Calculated Poisson's ratio, minimum optical phonon frequency, elastic constant C33 and formation energy for crystals of three elements

Calculated here with MACE-MPA-0+D3(BJ) in MACE: Poisson's ratio, minimum optical phonon frequency, elastic constant C33 and formation energy of 12 crystals of three elements, one row per crystal.

| crystal | structure | Poisson's ratio | min. optical phonon at Γ (cm⁻¹) | C33 (GPa) | formation energy (eV/atom) |
|---|---|---|---|---|---|
| NaTlSe2 | R-3m | 0.3168 | 68.1 | 54.30 | -0.58 |
| Mo4SeS7 | P3m1 | 0.2754 | 15.3 | 79.11 | -0.95 |
| Mg3Zn2Se5 | I4/mmm | 0.2469 | 39.8 | 137.96 | -0.98 |
| MoTeSe | R3m | 0.2833 | 126.3 | 63.66 | -0.47 |
| InAgSe2 | P-4m2 | 0.4153 | 22.9 | 60.75 | -0.38 |
| Sn3Se2S4 | P3m1 | 0.2494 | 19.9 | 34.84 | -0.50 |
| Li4I3Cl | P3m1 | 0.3266 | 22.0 | 18.79 | -1.55 |
| HfGeO4 | P-42_1m | 0.2812 | 103.1 | 419.88 | -2.75 |
| SrCa2Te3 | P-3m1 | 0.2250 | 69.1 | 63.93 | -1.72 |
| YAlS3 | R32 | 0.3323 | 97.6 | 131.69 | -1.60 |
| Y4As2O3 | P-6m2 | 0.4054 | -94.2 | 195.37 | -2.40 |
| Zn2TeSe | P3m1 | 0.3345 | 42.3 | 103.91 | -0.51 |

Of all entries, InAgSe2 comes out with the highest Poisson's ratio (0.4153) and SrCa2Te3 with the lowest Poisson's ratio (0.2250). Plotted against each other, formation energy and Poisson's ratio scatter without a clear trend in this set.

In this table, a minus sign on a phonon frequency means that the frequency is imaginary, and with such a mode the structure cannot be stable in its present form.